# Crystals that contain molybdenum and their computed density of states near the Fermi level and formation energy

Below are density of states near the Fermi level and formation energy of 12 crystals that contain molybdenum. They come from r2SCAN calculations run in the unnamed plane-wave code.

\begin{tabular}{lrrr}
\hline
crystal & structure & DOS within 0.2 eV of the Fermi level (states/eV per atom) & formation energy (eV/atom) \\
\hline
WMo3 & P2/m & 0.522 & 0.00 \\
W2Mo3 & I4/mmm & 0.494 & -0.01 \\
Ta2WMoC4 & Amm2 & 0.600 & -0.26 \\
PtMo & Pmma & 0.650 & -0.35 \\
WMoSi4 & P4/mmm & 0.070 & -0.39 \\
TiMoSi4 & P4/mmm & 0.309 & -0.41 \\
Zr3MoSi2 & Fmm2 & 0.600 & -0.67 \\
Ta2WMoP4 & Pmm2 & 0.368 & -0.78 \\
NbMoN2 & P-3m1 & 0.397 & -0.81 \\
Hf3Al2MoN2 & P3m1 & 0.321 & -0.92 \\
TiMoN2 & R-3m & 0.513 & -1.09 \\
TaMoO4 & Cmmm & 0.574 & -2.39 \\
\hline
\end{tabular}

The formation energy and the density of states near the Fermi level show no clear relation in this table.